**Point defects in crystals that contain indium: calculated maximum gap near the Fermi level and substitution energy**

This table gives maximum gap near the Fermi level and substitution energy for 15 point defects in crystals that contain indium. The values are not measured. They were calculated with PBE, using VASP.

```
crystal    crystal structure                                                                defect  max. gap near the Fermi level (eV)  substitution energy (eV)
ScAl2InO6                 R3                                            Ge-doped, cell of 40 atoms                               2.933                     5.526
YSc2InN4              I4/mmm                                            Sn-doped, cell of 32 atoms                               0.952                     5.088
GaInP2                Pmn2_1  Pb-doped, −2.25% biaxial strain in the (001) plane, cell of 32 atoms                               0.433                     2.197
Sc2AlInN4               C2/m                                            Ga-doped, cell of 32 atoms                               1.663                     2.070
AlIn3O6                   R3                                            Si-doped, cell of 40 atoms                               1.351                     1.728
GaInN2                    Cm                                            Ge-doped, cell of 36 atoms                               0.235                     0.976
YScInN3                 Imm2                                            Sn-doped, cell of 30 atoms                               1.192                     0.879
Ga3InN4                P-43m                                            Zn-doped, cell of 32 atoms                               0.940                     0.841
InP              zinc blende                                             S-doped, cell of 32 atoms                               0.329                     0.163
Li2AlInS4                I-4                                            Ga-doped, cell of 32 atoms                               2.940                    −0.292
In2Ge2O7                C2/m                                            Si-doped, cell of 33 atoms                               1.528                    −1.369
VInB2O6                  R-3                                            Ti-doped, cell of 40 atoms                               2.336                    −1.556
Sc2InN3                P-3m1                                             O-doped, cell of 24 atoms                               1.062                    −2.534
Sc3InN4                 Fmmm                                             O-doped, cell of 32 atoms                               0.829                    −2.763
YSc3InN5                 R3m                                             O-doped, cell of 40 atoms                               0.549                    −3.027
```

The maximum gap near the Fermi level is largest for Ga-doped Li2AlInS4, at 2.940 eV, and smallest for Ge-doped GaInN2, at 0.235 eV. The substitution energy does not follow the maximum gap near the Fermi level in any clear way for these crystals. The maximum gap near the Fermi level of Sn-doped YSc2InN4 is 0.952 eV and that of Zn-doped Ga3InN4 is 0.940 eV, almost the same. Their substitution energies, 5.088 eV and 0.841 eV, differ clearly.